### Table of mean nearest-neighbour distance and surface energy for films with (10-10) faces

This table holds calculated values for 16 films with (10-10) faces. It gives their mean nearest-neighbour distance and surface energy. MEAM in LAMMPS 22 Jul 2025 was used.

| crystal | crystal structure | film | mean nearest-neighbour distance (Å) | surface energy (J/m²) |
|---|---|---|---|---|
| Pb(10-10) | hcp | 14.9 Å | 3.42 | 0.366 |
| Zr(10-10) | hcp | 8.3 Å | 3.03 | 2.893 |
| LiMg2(10-10) | R32 | 9.5 Å | 2.95 | 0.666 |
| Al(10-10) | P6_3/mmc | 4.9 Å | 2.77 | 0.622 |
| FePd(10-10) | R-3m | 4.6 Å | 2.56 | 1.952 |
| FePt(10-10) | R-3m | 4.7 Å | 2.55 | 2.525 |
| CuPt(10-10) | R-3m | 5.5 Å | 2.53 | 1.748 |
| Cu5Pt(10-10) | P-3m1 | 9.0 Å | 2.51 | 1.396 |
| CoPd(10-10) | R-3m | 6.1 Å | 2.50 | 2.006 |
| NiPd(10-10) | P-3m1 | 7.0 Å | 2.50 | 1.276 |
| CoCu(10-10) | NiAs type | 8.5 Å | 2.48 | 1.559 |
| Co2Pd(10-10) | CdI2 type | 6.8 Å | 2.47 | 2.015 |
| Co2Cu(10-10) | P-3m1 | 6.4 Å | 2.44 | 1.854 |
| Co(10-10) | P6_3/mmc | 4.3 Å | 2.42 | 1.966 |
| Ni(10-10) | hcp | 4.2 Å | 2.42 | 1.652 |
| AlN(10-10) | wurtzite | 16.3 Å | 1.89 | 1.613 |

The surface energy and the mean nearest-neighbour distance show no clear relation in this table. The largest value of the mean nearest-neighbour distance is 3.42 Å, for Pb(10-10). The smallest is 1.89 Å, for AlN(10-10).